For 10 crystals of space group P4/mmm that contain ruthenium, the formation energy, minimum optical phonon frequency and transverse speed of sound were calculated with SevenNet-l3i5 using SevenNet. The results are given in the table.

| crystal | formation energy (eV/atom) | min. optical phonon at Γ (cm⁻¹) | transverse speed of sound (km/s) |
|---|---|---|---|
| NbCo2Ru | -0.15 | 66.75 | 1.994 |
| Ga2Ru | -0.43 | 94.16 | 2.390 |
| Ti2CuRu | -0.45 | 125.40 | 2.567 |
| Ti2MnRu | -0.56 | 136.51 | 2.067 |
| TiTaRu2 | -0.58 | -91.41 | 2.020 |
| Al2CoRu | -0.66 | 136.09 | 3.428 |
| NbRuPb2O6 | -1.49 | -82.59 | 2.684 |
| KGdRu2O6 | -1.61 | -83.72 | 2.986 |
| Ba2TiRuO6 | -2.40 | -212.35 | 3.553 |
| Sr2TaRuO6 | -2.43 | 78.02 | 3.152 |

- Ba2TiRuO6 has the highest transverse speed of sound of all entries, 3.553 km/s, while NbCo2Ru has the lowest transverse speed of sound, 1.994 km/s.
- The formation energy tends to decrease as the transverse speed of sound increases: crystals whose transverse speed of sound is higher mostly have a lower formation energy.
- Ga2Ru and TiTaRu2 do not follow this trend. Ga2Ru has the higher transverse speed of sound (2.390 km/s against 2.020 km/s), but its formation energy is higher (-0.43 eV/atom against -0.58 eV/atom).
- Al2CoRu and KGdRu2O6 also depart from the trend. Al2CoRu has the higher transverse speed of sound (3.428 km/s against 2.986 km/s) but the higher formation energy (-0.66 eV/atom against -1.61 eV/atom).
- Averaged over the 4 crystals that contain oxygen, the transverse speed of sound is 3.094 km/s, while the other crystals give a mean of 2.411 km/s.

By convention, imaginary frequencies are given here as negative numbers. Where one occurs, the structure is not stable in the form considered.